Below are the bulk modulus, mean nearest-neighbour distance and Young's modulus of 6 crystals of space group P2/c that contain silicon. These were computed, not measured. We used MACE-MPA-0 as run in MACE 0.3.16. No calculation was needed for the mean atomic mass. The formula fixed it.

```
crystal    bulk modulus (GPa)  mean atomic mass (u)  mean nearest-neighbour distance (Å)  Young's modulus (GPa)
SrLaSi4                  67.9                    56                                 2.62                     87
ZrHfSi4                 133.0                    64                                 2.64                    207
Hf2SiGeO8               207.8                    49                                 1.77                    236
HfWSi4                  198.8                    79                                 2.56                    272
HfTaSi4                 184.4                    79                                 2.60                    274
TiVSi4                  161.6                    35                                 2.49                    276
```

The mean nearest-neighbour distance was largest for ZrHfSi4 (2.64 Å) and smallest for Hf2SiGeO8 (1.77 Å). A higher bulk modulus generally went with a smaller mean nearest-neighbour distance. This was a tendency, not a strict rule. ZrHfSi4 went against this. Its bulk modulus was higher than that of SrLaSi4 (133.0 GPa against 67.9 GPa). Yet its mean nearest-neighbour distance was larger: 2.64 Å against 2.62 Å.